## Table of ionisation energy, band gap and electron affinity for films with (11-20) faces

The values below are ionisation energy, band gap and electron affinity of 10 films with (11-20) faces, computed with PBE+D3 as implemented in SIESTA. These calculations start from structures relaxed with another method, PBEsol.

| crystal | crystal structure | film | ionisation energy (eV) | band gap (eV) | electron affinity (eV) |
|---|---|---|---|---|---|
| Ga5AsP4(11-20) | R3m | 5.8 Å | 5.2 | 0.3 | 4.9 |
| AlGaO3(11-20) | R3c | 4.9 Å | 6.8 | 2.0 | 4.7 |
| Al3AsP2(11-20) | P3m1 | 9.8 Å | 5.4 | 0.9 | 4.5 |
| MgZn2CdO4(11-20) | P3m1 | 6.6 Å | 5.6 | 1.6 | 4.0 |
| GaIn2As3(11-20) | P3m1 | 8.4 Å | 4.9 | 1.1 | 3.8 |
| Cd5Te4S(11-20) | R3m | 9.0 Å | 5.3 | 1.6 | 3.7 |
| ZnCdNCl(11-20) | R3m | 3.5 Å | 5.3 | 1.8 | 3.6 |
| Zn5Se2S3(11-20) | R3m | 5.8 Å | 6.1 | 2.8 | 3.2 |
| Zn2TeSe(11-20) | R3m | 8.3 Å | 5.4 | 2.1 | 3.2 |
| SrClF(11-20) | P6_3/mmc | 8.2 Å | 6.4 | 5.6 | 0.7 |

Most crystals with a larger electron affinity show a smaller band gap, although the pattern is not strict. Against this tendency, AlGaO3(11-20) combines a larger electron affinity than GaIn2As3(11-20) (4.7 eV against 3.8 eV) with a band gap that is larger (2.0 eV against 1.1 eV). A mean electron affinity of 4.5 eV holds for the 3 crystals that contain gallium, and a mean of 3.3 eV for all others.